Here we turn to 15 crystals of space group P6_3mc. Their net spin moment per atom, formation energy and volume per atom, as listed in the table, come from calculations with PBE+U performed in VASP 6.6.1. Strictly speaking, the mean atomic mass is not an outcome of the calculations but a consequence of the composition given by the formula.

<table>
<tr><th>crystal</th><th>net moment per atom (μB)</th><th>formation energy (eV/atom)</th><th>volume per atom (Å³)</th><th>mean atomic mass (u)</th></tr>
<tr><td>NaVBe4O7</td><td>0.00</td><td>−2.768</td><td>8.48</td><td>17</td></tr>
<tr><td>Ni4OF6</td><td>0.00</td><td>−1.877</td><td>10.69</td><td>33</td></tr>
<tr><td>Li2Ti3VO8</td><td>0.00</td><td>−3.087</td><td>10.70</td><td>24</td></tr>
<tr><td>Li2Cr3TeO8</td><td>0.58</td><td>−2.177</td><td>10.86</td><td>30</td></tr>
<tr><td>Na3Li3CoO4</td><td>0.27</td><td>−1.614</td><td>11.17</td><td>19</td></tr>
<tr><td>NbMn3Cu2O8</td><td>0.86</td><td>−1.929</td><td>11.50</td><td>37</td></tr>
<tr><td>MgV3CdO8</td><td>0.23</td><td>−2.377</td><td>11.82</td><td>32</td></tr>
<tr><td>Ba3Cr2TeO9</td><td>0.00</td><td>−2.580</td><td>14.00</td><td>53</td></tr>
<tr><td>BaMn5O7</td><td>1.77</td><td>−2.060</td><td>14.06</td><td>40</td></tr>
<tr><td>K3Na3NiO4</td><td>0.18</td><td>−1.321</td><td>16.80</td><td>28</td></tr>
<tr><td>Ba3VBO7</td><td>0.00</td><td>−3.049</td><td>17.32</td><td>49</td></tr>
<tr><td>CsFeTe2O6</td><td>0.50</td><td>−1.674</td><td>19.20</td><td>54</td></tr>
<tr><td>Gd3Cu8Pb4</td><td>1.46</td><td>−0.137</td><td>19.61</td><td>121</td></tr>
<tr><td>Cs3VF8</td><td>0.00</td><td>−2.964</td><td>20.50</td><td>50</td></tr>
<tr><td>Na3Eu3GaAs4</td><td>0.64</td><td>−0.826</td><td>27.50</td><td>81</td></tr>
</table>

Broadly speaking, formation energy and net spin moment per atom move together: the crystals whose formation energy is higher mostly show a larger net spin moment per atom. Counter to this trend, the formation energy of K3Na3NiO4 (−1.321 eV/atom) is higher than that of BaMn5O7 (−2.060 eV/atom), and yet the net spin moment per atom of K3Na3NiO4 (0.18 μB) is smaller than that of BaMn5O7 (1.77 μB). Splitting the table, one finds a mean net spin moment per atom of 0.05 μB among the 5 crystals that contain vanadium and of 0.63 μB among the others.